For 14 crystals of space group F-43m that contain cobalt, the lattice parameter a and minimum optical phonon frequency given below were calculated with SevenNet-l3i5 using SevenNet.

\begin{tabular}{lrr}
\hline
crystal & a (Å) & min. optical phonon at Γ (cm⁻¹) \\
\hline
FeCoNi2 & 5.5991 & 144.0 \\
CoNi2Cu & 5.6046 & 167.3 \\
MnCoNiSi & 5.6483 & 149.1 \\
CoNi2Ru & 5.6964 & 142.4 \\
MnCoNiGe & 5.7567 & 84.0 \\
CoNi2W & 5.7748 & 129.8 \\
CoCu2Au & 5.9803 & 107.8 \\
Fe2CoSn & 6.0076 & 148.4 \\
MnCoNiPb & 6.1222 & 120.6 \\
NbMnInCo & 6.1810 & 129.1 \\
NbMnTlCo & 6.2282 & 58.9 \\
TiCo4Mo & 6.6467 & -33.2 \\
TiNbCo4 & 6.6950 & 58.5 \\
HfCo4Mo & 6.7486 & 71.4 \\
\hline
\end{tabular}

The lattice parameter a and the minimum optical phonon frequency tend to move in opposite directions: a larger lattice parameter a usually means a lower minimum optical phonon frequency. Fe2CoSn and MnCoNiGe go against this tendency: Fe2CoSn has the larger lattice parameter a (6.0076 Å against 5.7567 Å), yet its minimum optical phonon frequency, 148.4 cm⁻¹, is higher than that of MnCoNiGe, 84.0 cm⁻¹. The 7 crystals that contain nickel have a mean minimum optical phonon frequency of 133.9 cm⁻¹, the others one of 77.3 cm⁻¹. Some frequencies in this table are negative. A negative entry marks an imaginary frequency, so the structure is not stable as given.